Longitudinal speed of sound, shear modulus and elastic constant C33 across crystals of space group P3m1

We now look at 15 crystals of space group P3m1. Their longitudinal speed of sound, shear modulus and elastic constant C33, as given below, come from PBEsol calculations carried out in the unnamed plane-wave code.

\begin{tabular}{lrrr}
\hline
crystal & longitudinal speed of sound (km/s) & shear modulus (GPa) & C33 (GPa) \\
\hline
Ti3AlN4 & 8.3 & 58.6 & 258 \\
TaSi3C4 & 8.0 & 117.9 & 492 \\
Si3Ge & 7.2 & 58.8 & 201 \\
HfNbMo2N4 & 7.1 & 147.6 & 579 \\
VW3CN3 & 6.9 & 216.6 & 791 \\
ZrHf2CN2 & 6.7 & 181.3 & 461 \\
ZrHf2TaN4 & 6.4 & 170.9 & 558 \\
TaWMoP3 & 6.3 & 139.5 & 490 \\
Y3ScGa4In4N12 & 6.2 & 64.5 & 353 \\
Al6Sb2AsP3 & 6.0 & 37.4 & 140 \\
AlGa5As5P & 5.2 & 43.3 & 159 \\
MgZn2CdS4 & 5.0 & 23.5 & 120 \\
Y3Sc2InAs6 & 5.0 & 43.2 & 132 \\
GaInAs2 & 4.3 & 31.2 & 129 \\
GeSn2Se2S & 3.8 & 27.5 & 59 \\
\hline
\end{tabular}

There is a general tendency for the longitudinal speed of sound to be higher in crystals whose elastic constant C33 is higher. Compare ZrHf2TaN4 with Ti3AlN4. Although the elastic constant C33 of ZrHf2TaN4 (558 GPa) is higher than that of Ti3AlN4 (258 GPa), the longitudinal speed of sound of ZrHf2TaN4 (6.4 km/s) is lower than that of Ti3AlN4 (8.3 km/s). Ti3AlN4 has the highest longitudinal speed of sound of the table, 8.3 km/s. At the other end is GeSn2Se2S, with 3.8 km/s.

We should keep in mind that these results do not show whether each crystal can be made. Some are known only from calculations.